Below are the formation energy, mean nearest-neighbour distance and band gap of 7 crystals of space group R3m that contain sulfur. They were calculated with PBEsol. The program was the unnamed code. The mean atomic mass is not a result of the calculations. It follows from the formula of each crystal. With PBEsol, calculated band gaps usually fall below the measured values.

```
crystal,formation energy (eV/atom),mean atomic mass (u),mean nearest-neighbour distance (Å),band gap (eV)
AuCSN,0.4690,63.8,1.515,0.96
AgCSN,0.2757,41.5,1.535,2.12
CuCSN,0.1626,30.4,1.468,2.08
MnCoSeS,-0.2656,56.2,2.347,0.00
NaAg3Sb4Se7S,-0.2796,88.7,2.799,0.00
InAgSeS,-0.3522,83.4,2.707,0.00
ZrSnS3,-1.0192,61.2,2.503,0.58
```

Take CuCSN 2.08 eV, AgCSN 2.12 eV, AuCSN 0.96 eV. These crystals differ in one element only, which moves down its group. The band gap does not change in one direction throughout. Where the mean nearest-neighbour distance is larger, the band gap is usually smaller. Compare AgCSN with AuCSN. The mean nearest-neighbour distance is larger for AgCSN (1.535 Å against 1.515 Å). The band gap is larger for AgCSN (2.12 eV against 0.96 eV). This runs against the tendency.